For 14 crystals of space group P-6m2, the shear modulus, elastic constant C44 and volume per atom were computed at the PBEsol level with the unnamed code. The table gives the results.

| crystal | shear modulus (GPa) | C44 (GPa) | volume per atom (Å³) |
|---|---|---|---|
| Nb3MoN4 | 182 | 157.8 | 10.3 |
| Al3Cd | 24 | 27.1 | 17.6 |
| Cu3Ag3Sn2 | 35 | 43.9 | 16.1 |
| TiCo6Mo | 141 | 124.7 | 11.0 |
| WMo7N8 | 237 | 242.2 | 9.8 |
| Ta3MoN4 | 224 | 191.9 | 10.4 |
| WP2 | 84 | 85.2 | 16.2 |
| Au2PdPt | 53 | 30.1 | 15.9 |
| Al2CuAg | 42 | 38.4 | 14.7 |
| V3MoN4 | 275 | 260.1 | 8.7 |
| LaScIn2O6 | 23 | 31.8 | 14.6 |
| Sc2AgAuO4 | 42 | 15.4 | 13.5 |
| AlCu6Rh | 59 | 50.2 | 12.0 |
| Na2LiCuTe2 | 18 | 13.1 | 23.6 |

The shear modulus and the elastic constant C44 tend to move together. Where the shear modulus is higher, the elastic constant C44 is mostly higher too. An exception appears between Au2PdPt (shear modulus 53 GPa, elastic constant C44 30.1 GPa) and Cu3Ag3Sn2 (shear modulus 35 GPa, elastic constant C44 43.9 GPa). The shear modulus is higher for Au2PdPt, but its elastic constant C44 is lower. Among the 4 crystals that contain nitrogen, the elastic constant C44 averages 213.0 GPa. Outside this group the average is 46.0 GPa.